The lattice parameter a, minimum direct gap, formation energy and lattice parameter b of crystals of space group Imm2 that contain fluorine from calculation

Table 1 lists the lattice parameter a, minimum direct gap, formation energy and lattice parameter b of 6 crystals of space group Imm2 that contain fluorine. I calculated all values with PBE in the unnamed plane-wave code.

| crystal | a (Å) | minimum direct gap (eV) | formation energy (eV/atom) | b (Å) |
|---|---|---|---|---|
| CsGaBrF2 | 9.08 | 3.200 | -2.089 | 9.15 |
| CsTlClF2 | 7.67 | 2.798 | -1.945 | 9.69 |
| CsInBrF2 | 7.98 | 3.256 | -2.074 | 9.47 |
| CsAlBrF2 | 9.24 | 2.966 | -2.389 | 9.41 |
| CsTlBrF2 | 7.94 | 2.528 | -1.880 | 9.75 |
| CsTlIF2 | 8.72 | 2.070 | -1.776 | 9.73 |

The calculated lattice parameter a is smallest for CsTlClF2, with 7.67 Å, and largest for CsAlBrF2, with 9.24 Å. Crystals with a larger lattice parameter a tend to have a smaller lattice parameter b, although the trend is not strict. The trend breaks down for CsAlBrF2 relative to CsGaBrF2. Its lattice parameter a is larger, at 9.24 Å against 9.08 Å, but its lattice parameter b is larger, at 9.41 Å against 9.15 Å. The 3 crystals that contain thallium have a mean lattice parameter a of 8.11 Å, compared with 8.77 Å for the remaining ones.